The table below lists 9 point defects in crystals that contain chlorine with their maximum gap near the Fermi level, defect formation energy, maximum shift of a host atom and maximum atomic spin moment, all calculated with PBE+D3(BJ) in the unnamed code.

```
crystal	crystal structure	defect	max. gap near the Fermi level (eV)	defect formation energy (eV)	max. shift of a host atom (Å)	max. spin moment of an atom (μB)
MgCl2	CdI2 type	Mg vacancy, cell of 26 atoms	5.478	7.9	0.06	0.2
CdCl2	R-3m	Cd vacancy, cell of 47 atoms	3.364	5.7	0.08	0.2
AlCl3	C2/m	Cl vacancy (site 2 of 2), +2.4% biaxial strain in the (001) plane, cell of 31 atoms	2.985	4.2	0.16	0.1
ScCl3	R-3	Sc vacancy, +1.5% biaxial strain in the (0001) plane, cell of 31 atoms	2.550	2.4	0.30	0.4
HfNCl	R-3m	Hf vacancy, +1.6% biaxial strain in the (0001) plane, cell of 23 atoms	2.155	11.9	0.18	0.4
VBrCl	Cm	Cl-on-Br antisite, cell of 36 atoms	1.248	-0.4	0.03	2.3
ZrPCl	P3m1	Cl vacancy, +2.4% biaxial strain in the (0001) plane, cell of 26 atoms	1.224	3.9	0.17	0.1
Ta2Br5Cl3	Cm	Br vacancy (site 2 of 3), cell of 29 atoms	0.799	2.3	0.51	0.2
Nb2Br5Cl3	Cm	Nb vacancy, cell of 29 atoms	0.519	3.8	0.88	0.4
```

The extremes of the maximum gap near the Fermi level are the Mg vacancy in MgCl2 at 5.478 eV and the Nb vacancy in Nb2Br5Cl3 at 0.519 eV. There is a tendency for the maximum gap near the Fermi level to be smaller where the maximum shift of a host atom is larger.

An exception to this is the Cl vacancy in AlCl3 compared with the Cl-on-Br antisite in VBrCl. Its maximum shift of a host atom is larger (0.16 Å against 0.03 Å), and still its maximum gap near the Fermi level (2.985 eV) is larger than that of the Cl-on-Br antisite in VBrCl (1.248 eV). For the 3 crystals that contain bromine, the mean maximum gap near the Fermi level comes to 0.855 eV, compared with 2.959 eV for all other entries.

All defects here are neutral. Their energies refer to atoms exchanged with the pure elements.